**Calculated maximum atomic spin moment and formation energy of crystals of space group P6/mmm**

What follows is a table of 14 crystals of space group P6/mmm together with their maximum atomic spin moment and formation energy. The values are not measured but calculated, using PBE+U as implemented in VASP. Unlike the other columns, the mean atomic mass requires no calculation of this kind, since it is fixed by the formula alone.

| crystal | mean atomic mass (u) | max. spin moment of an atom (μB) | formation energy (eV/atom) |
|---|---|---|---|
| EuFeCo3C | 66.10 | 6.72 | 0.04 |
| CaGdNi8B2 | 57.37 | 6.89 | −0.37 |
| GdPt3B | 150.66 | 6.96 | −0.74 |
| CaGd3Pt2Si6 | 89.21 | 6.98 | 0.05 |
| LaGd2Ni13C2 | 68.91 | 6.93 | −0.23 |
| EuCo3Sn2 | 94.36 | 6.76 | −0.06 |
| GdGa9Fe2 | 74.70 | 6.99 | −0.22 |
| EuGa9Fe2 | 74.26 | 6.75 | −0.26 |
| Eu2YCo13C2 | 65.72 | 6.69 | 0.00 |
| Gd2Pd7Si3 | 95.31 | 6.94 | −0.73 |
| GdCdBi2 | 171.91 | 6.96 | −0.33 |
| EuAlCo4 | 69.11 | 6.74 | −0.06 |
| GdAlGa2Ni2 | 73.51 | 6.94 | −0.58 |
| EuAl9Co2 | 42.72 | 6.74 | −0.41 |

The maximum atomic spin moment broadly follows the mean atomic mass, so that crystals whose mean atomic mass is higher tend to have a maximum atomic spin moment that is larger too. A departure from this tendency is seen for EuCo3Sn2 and GdAlGa2Ni2. Of the two, EuCo3Sn2 has the higher mean atomic mass, 94.36 u compared with 73.51 u, whereas its maximum atomic spin moment, 6.76 μB, is smaller than the 6.94 μB of GdAlGa2Ni2. The largest maximum atomic spin moment in the table belongs to GdGa9Fe2 and the smallest to Eu2YCo13C2, the two values being 6.99 μB and 6.69 μB. Averaged over the 8 crystals that contain gadolinium, the maximum atomic spin moment comes to 6.95 μB, compared with 6.73 μB for the remainder.